Films with (101) faces compared by mean nearest-neighbour distance and surface energy

Here we compare mean nearest-neighbour distance and surface energy for 10 films with (101) faces. The values come from calculations with SevenNet-0, run in SevenNet 0.13.0.

```
crystal        crystal structure    film  mean nearest-neighbour distance (Å)  surface energy (J/m²)
Ta3WMo2(101)              P4/mmm   9.1 Å                               2.7141                  3.127
Co2B(101)                 I4/mcm   8.1 Å                               2.0686                  2.285
Ni2B(101)                 I4/mcm   8.0 Å                               2.0498                  1.963
FeNi(101)                 P4/mmm   8.2 Å                               2.4455                  1.744
ZrGeO4(101)               I4_1/a   8.8 Å                               1.8383                  1.310
MnPt(101)                 P4/mmm   8.9 Å                               2.6477                  1.244
SrFe2As2(101)             I4/mmm  11.3 Å                               2.4803                  0.870
SrNi2As2(101)             I4/mmm   3.9 Å                               2.4062                  0.587
LaCuSbO(101)              P4/nmm   7.6 Å                               2.4024                  0.441
Tl2Au(101)                I4/mcm   9.1 Å                               2.9347                  0.193
```

At the top of the range is Ta3WMo2(101), with the highest surface energy: 3.127 J/m². At the bottom is Tl2Au(101), with 0.193 J/m². In this table, surface energy and mean nearest-neighbour distance show no clear relation.